# Cobalt interstitials and their defect formation energy, density of states near the Fermi level and maximum shift of a host atom

The table lists the defect formation energy, density of states near the Fermi level and maximum shift of a host atom of 8 cobalt interstitials. All values were calculated with PBEsol in VASP 6.6.1.

```
crystal   crystal structure                             defect  defect formation energy (eV)  DOS within 0.4 eV of the Fermi level (states/eV per atom)  max. shift of a host atom (Å)
CoNi2Si6               Immm  Co interstitial, cell of 37 atoms                          0.03                                                        0.2                          2.655
CoNi3Si8              Pm-3m  Co interstitial, cell of 25 atoms                         −0.03                                                        0.2                          2.649
CoNiSi4                Pmmn  Co interstitial, cell of 25 atoms                          0.00                                                        0.2                          0.113
Co3NiSi8               Cmmm  Co interstitial, cell of 25 atoms                         −0.17                                                        0.3                          0.087
CoIrSi4              P4/mmm  Co interstitial, cell of 25 atoms                         −0.41                                                        0.3                          0.109
Co2NiS4              spinel  Co interstitial, cell of 29 atoms                          0.45                                                        0.5                          0.259
Al6CoRu3               P3m1  Co interstitial, cell of 31 atoms                         −1.79                                                        0.6                          0.037
Co3S4                 Fd-3m  Co interstitial, cell of 29 atoms                          0.40                                                        0.6                          0.403
```

The Co interstitial in CoNi2Si6 has the largest maximum shift of a host atom in the table, 2.655 Å. The Co interstitial in Al6CoRu3 has the smallest, 0.037 Å. Crystals with a larger maximum shift of a host atom mostly have a higher defect formation energy as well. The Co interstitial in CoNi2Si6 and the Co interstitial in Co2NiS4 go against this trend. The Co interstitial in CoNi2Si6 has the larger maximum shift of a host atom of the two, 2.655 Å against 0.259 Å. Yet its defect formation energy is lower: 0.03 eV against 0.45 eV.

The defects are neutral. Their energies are for atoms exchanged with the pure elements.